### Minimum direct gaps for a set of crystals that contain lead

Calculations with rev-vdW-DF2 in CP2K were carried out for 6 crystals that contain lead, and the resulting minimum direct gaps are collected in the table. Structural relaxation was done separately with PBE, and the relaxed structures were used as input. No calculation is needed for the mean atomic mass, which is fixed by the formula of each crystal.

| crystal | structure | mean atomic mass (u) | minimum direct gap (eV) |
|---|---|---|---|
| CdPb2As2 | Cmc2_1 | 135.33 | 0.5 |
| K2PbAs2 | Ibam | 87.05 | 0.5 |
| GePbCO6 | P2 | 43.09 | 1.1 |
| ScTaPb2O6 | Amm2 | 73.63 | 2.9 |
| SnPb6Se7 | I4/mmm | 136.76 | 0.2 |
| MgGe2PbN4 | Cm | 54.10 | 1.3 |

A higher mean atomic mass mostly goes together with a smaller minimum direct gap in this table. Exceptions exist, such as ScTaPb2O6 compared with GePbCO6. The mean atomic mass of ScTaPb2O6 (73.63 u) is higher than that of GePbCO6 (43.09 u), but its minimum direct gap (2.9 eV) is larger than 1.1 eV. The smallest minimum direct gap is obtained for SnPb6Se7 (0.2 eV) and the largest minimum direct gap for ScTaPb2O6 (2.9 eV).